### Table of mean nearest-neighbour distance and surface energy for films with (100) faces that contain selenium

Below you will find 11 films with (100) faces that contain selenium, each with its mean nearest-neighbour distance and surface energy as calculated in UPET 0.3.1 with PET-MAD-S 1.6.

```
crystal	crystal structure	film	mean nearest-neighbour distance (Å)	surface energy (J/m²)
Pb5Te4Se(100)	C2/m	13.2 Å	3.016	0.33
IrSnSe(100)	P2_1/c	11.8 Å	2.499	1.04
Cd4HgTe4Se(100)	Imm2	4.5 Å	2.703	0.22
CdSn4Se5(100)	I4/m	14.0 Å	2.755	0.30
SnPb4Se5(100)	I4/mmm	6.6 Å	2.857	0.56
Cd4PbSe5(100)	Imm2	8.9 Å	2.647	0.30
RbLiSe(100)	P4/nmm	20.5 Å	2.860	0.39
CdHg4Se5(100)	I-4m2	8.9 Å	2.602	0.23
Zn5SeS4(100)	Imm2	3.8 Å	2.261	0.43
Zn5Te2Se3(100)	Imm2	4.1 Å	2.419	0.32
Cd2SeS(100)	Pmn2_1	8.3 Å	2.517	0.35
```

Knowing the surface energy of a crystal here tells you little about its mean nearest-neighbour distance. Of the crystals in the table, IrSnSe(100) has the highest surface energy (1.04 J/m²) and Cd4HgTe4Se(100) the lowest surface energy (0.22 J/m²). Averaged over the 3 crystals that contain tin, the surface energy is 0.63 J/m². For the remaining crystals the mean is 0.32 J/m².